Listed here are 7 films with (100) faces together with their electron affinity, ionisation energy and band gap. The calculations used LDA as implemented in SIESTA 5.4.2. Before these calculations, all structures had been relaxed with PBEsol.

```
crystal,crystal structure,film,electron affinity (eV),ionisation energy (eV),band gap (eV)
WO3(100),P4/ncc,10.5 Å,7.31,8.7,1.372
GeO2(100),rutile,17.7 Å,6.80,8.4,1.593
GaInO3(100),C2/m,19.0 Å,5.32,6.9,1.621
Cd3Hg2Se5(100),I-4m2,6.5 Å,4.49,5.7,1.197
ZrO2(100),–,"8 Å, O at the surface",3.96,7.4,3.445
HfO2(100),Pca2_1,5.2 Å,3.67,7.6,3.948
MgGeN2(100),Pna2_1,5.5 Å,3.49,5.0,1.548
```

At the top of the range in electron affinity stands WO3(100) with 7.31 eV. At the bottom stands MgGeN2(100) with 3.49 eV. Crystals with a larger electron affinity mostly have a higher ionisation energy as well. Compare GaInO3(100) with HfO2(100). GaInO3(100) has the larger electron affinity, 5.32 eV against 3.67 eV, and still its ionisation energy of 6.9 eV is lower than the 7.6 eV of HfO2(100).